## Crystals of space group P1: minimum direct gaps

This record gives calculated minimum direct gaps for 7 crystals of space group P1. The calculations were run in GPAW with HSE06@PBE. Before these calculations, all structures were relaxed with r2SCAN+D3(BJ). The mean atomic mass listed was obtained from the formula of each crystal.

| crystal | minimum direct gap (eV) | mean atomic mass (u) |
|---|---|---|
| GaIn2Se3 | 1.2 | 89.38 |
| TeH2O3 | 5.2 | 29.60 |
| Be4I5Br3 | 5.4 | 75.86 |
| H2SO3 | 7.1 | 13.68 |
| In4SeS3 | 2.2 | 79.30 |
| Se5S | 2.0 | 71.15 |
| H2SeO3 | 6.2 | 21.50 |

- H2SO3 came out with the largest minimum direct gap, 7.1 eV. At the other end, GaIn2Se3 gave 1.2 eV.
- As a rule, where the mean atomic mass was higher, the minimum direct gap was smaller.
- Be4I5Br3 and TeH2O3 went against this trend. Be4I5Br3 had the higher mean atomic mass of the two (75.86 u against 29.60 u), yet its minimum direct gap was larger: 5.4 eV against 5.2 eV.
- Of the entries, 3 contain oxygen. Their mean minimum direct gap was 6.2 eV, against 2.7 eV for the others.